Calculations with PBEsol+DMFT in w2dynamics 1.1.5 on the bands of Quantum ESPRESSO 7.5 give the Sommerfeld coefficient and quasiparticle mass enhancement of the 7 crystals of space group I4/mmm that contain palladium listed in the table below. All crystal structures were first relaxed with a different method, namely r2SCAN, and then used in these calculations. The calculations assume a paramagnet at 600 K. The mean atomic mass in the table is not a result of the calculations. It follows directly from the formula.

```
crystal,Sommerfeld coefficient γ (mJ/(K²·mol of atoms)),mass enhancement,mean atomic mass (u)
AuPd3,4.3,1.204,129
Ti2Pd,1.7,1.176,67
In8CoCuPd2,1.5,1.222,104
Pd2W,1.4,1.023,132
SrPd2Ge2,1.3,1.012,89
TaPd8,0.9,1.052,115
InCuPd2,0.6,1.012,98
```

Crystals with a larger quasiparticle mass enhancement tend to have a larger Sommerfeld coefficient as well, though the rule is not without exceptions. One departure from the rule is found in In8CoCuPd2, whose quasiparticle mass enhancement of 1.222 is larger than the 1.204 of AuPd3, while its Sommerfeld coefficient of 1.5 mJ/(K²·mol of atoms) is smaller than the 4.3 mJ/(K²·mol of atoms) of AuPd3.